**Crystals of space group I-42m that contain tellurium: lattice parameter c and volume per atom**

Here we look at 6 crystals of space group I-42m that contain tellurium. Their lattice parameter c and volume per atom were calculated with r2SCAN+SOC, using the unnamed plane-wave code, and are collected in the table. No calculation is needed for the mean atomic mass, which is determined by the formula alone. The calculations say nothing about whether each of these crystals can be made. Some of them exist only on paper so far.

```
crystal     c (Å)  mean atomic mass (u)  volume per atom (Å³)
Cu2HgPbTe4  12.58                 130.7                  31.0
CdAg2SnTe4  13.04                 119.7                  34.0
Li2HgPbTe4  12.85                 116.5                  33.7
CdAg2GeTe4  12.77                 113.9                  32.3
CdAg2SiTe4  12.70                 108.3                  31.6
Mg2GaAgTe4  12.47                  92.1                  32.3
```

The volume per atom ranges from 31.0 Å³ for Cu2HgPbTe4 up to 34.0 Å³ for CdAg2SnTe4. If we order the crystals by lattice parameter c, the volume per atom mostly increases along the list as well.

Check CdAg2SiTe4 and Mg2GaAgTe4 for yourself. CdAg2SiTe4 has the larger lattice parameter c (12.70 Å, against 12.47 Å for Mg2GaAgTe4), yet its volume per atom (31.6 Å³) is smaller than that of Mg2GaAgTe4 (32.3 Å³). Going down the group, the volume per atom rises at each step: CdAg2SiTe4 31.6 Å³, CdAg2GeTe4 32.3 Å³, CdAg2SnTe4 34.0 Å³.